Density of states near the Fermi level and mean nearest-neighbour distance of films that contain platinum

This table lists 10 films that contain platinum with their density of states near the Fermi level and mean nearest-neighbour distance. All values were calculated with PBE in Quantum ESPRESSO 7.5.

\begin{tabular}{lrrrr}
\hline
crystal & crystal structure & film & DOS within 0.2 eV of the Fermi level (states/eV per atom) & mean nearest-neighbour distance (Å) \\
\hline
Cu2Pt(001) & – & 11 Å, Pt at the surface & 0.668 & 2.5727 \\
TiPt2Mo(100) & – & 9 Å, Ti at the surface & 1.207 & 2.7103 \\
Pt6Si3GeSn2(100) & – & 8 Å, Sn at the surface & 0.364 & 2.4910 \\
PdPtSiGe(100) & Pmn2\_1 & 5.4 Å & 0.478 & 2.4332 \\
Pt2SiGe(100) & Pmma & 5.0 Å & 0.169 & 2.4591 \\
VPt2(010) & Immm & 3.8 Å & 1.946 & 2.5734 \\
ZrPtSi2(100) & Pmn2\_1 & 4.1 Å & 0.490 & 2.5179 \\
PtRu2(010) & Immm & 9.6 Å & 1.256 & 2.6332 \\
PtMo(100) & Pmma & 9.0 Å & 0.954 & 2.6726 \\
MnPtSb(110) & half-Heusler & 8.8 Å & 0.390 & 2.6258 \\
\hline
\end{tabular}

Of all entries, TiPt2Mo(100) has the largest mean nearest-neighbour distance (2.7103 Å) and PdPtSiGe(100) the smallest (2.4332 Å). On the whole, mean nearest-neighbour distance follows density of states near the Fermi level: where the density of states near the Fermi level is higher, the mean nearest-neighbour distance tends to be larger.

Not every pair follows this. VPt2(010) has a higher density of states near the Fermi level than PtMo(100), 1.946 states/eV per atom against 0.954 states/eV per atom, yet its mean nearest-neighbour distance is smaller: 2.5734 Å against 2.6726 Å. In the comparison of Cu2Pt(001) with MnPtSb(110), the tendency breaks down as well. The density of states near the Fermi level is higher for Cu2Pt(001) (0.668 states/eV per atom) than for MnPtSb(110) (0.390 states/eV per atom), but the mean nearest-neighbour distance of Cu2Pt(001), 2.5727 Å, is smaller than the 2.6258 Å found for MnPtSb(110).